### Point defects in crystals that contain cadmium, calculated maximum gap near the Fermi level, distance to the site's neighbours and change in volume per atom

We calculated maximum gap near the Fermi level, distance to the site's neighbours and change in volume per atom for 14 point defects in crystals that contain cadmium with r2SCAN, using VASP 6.6.1. The table gives the results.

```
crystal      crystal structure                                                                defect  max. gap near the Fermi level (eV)  mean distance to neighbours (Å)  change in volume (%)
MgZn2CdO4                   Pm                                                                 25% N                                0.56                             2.06                 0.530
CdSiAs2                  I-42d                                            Cu-doped, cell of 32 atoms                                1.09                             2.45                -1.891
ZnCdTe2                   P3m1                                                              5.56% As                                1.24                             2.47                -1.631
Cd2HgS3                  I-4m2                                            Au-doped, cell of 30 atoms                                0.68                             2.48                -1.058
ZnCd3Se2S2                Pmm2                                                              12.5% As                                1.10                             2.58                 0.627
Cd3TeSe2                  P3m1                                                                 25% P                                0.30                             2.58                -2.365
HgCdTe2                  P-4m2                                            As-doped, cell of 32 atoms                                0.26                             2.59                -1.652
Cd4TeS3                  P-43m                                            As-doped, cell of 32 atoms                                0.80                             2.61                 0.541
CdAg2SnSeS3                 Cm                                            Hg-doped, cell of 32 atoms                                0.27                             2.62                 1.466
Cd5Te4S                    R3m                                            Se-doped, cell of 30 atoms                                0.71                             2.67                -1.320
Cd6SeS5                     Cm                                            Te-doped, cell of 24 atoms                                1.33                             2.78                 2.793
Sc2CdS4                 spinel                                                              12.5% Sb                                0.31                             2.84                 4.471
Cd2SeS                     R3m  Br-doped, +0.5% biaxial strain in the (0001) plane, cell of 28 atoms                                1.03                             2.89                 1.863
Cd3TeSeS                  P3m1                                            Br-doped, cell of 36 atoms                                0.35                             2.95                 2.627
```

The largest distance to the site's neighbours is found for Br-doped Cd3TeSeS and the smallest distance to the site's neighbours for MgZn2CdO4 with 25% N, at 2.95 Å and 2.06 Å. The distance to the site's neighbours and the change in volume per atom largely follow each other: a larger distance to the site's neighbours usually comes with a larger change in volume per atom.

One exception is Cd3TeSe2 with 25% P compared with MgZn2CdO4 with 25% N: its distance to the site's neighbours is larger (2.58 Å against 2.06 Å), but its change in volume per atom is smaller (-2.365 % against 0.530 %). Likewise, Se-doped Cd5Te4S combines a larger distance to the site's neighbours than ZnCd3Se2S2 with 12.5% As (2.67 Å versus 2.58 Å) with a smaller change in volume per atom (-1.320 % versus 0.627 %). The 3 crystals that contain zinc have a mean distance to the site's neighbours of 2.37 Å, the others one of 2.68 Å. Similar distance to the site's neighbours does not mean similar change in volume per atom: As-doped HgCdTe2 and Hg-doped CdAg2SnSeS3 have 2.59 Å and 2.62 Å, but -1.652 % and 1.466 %.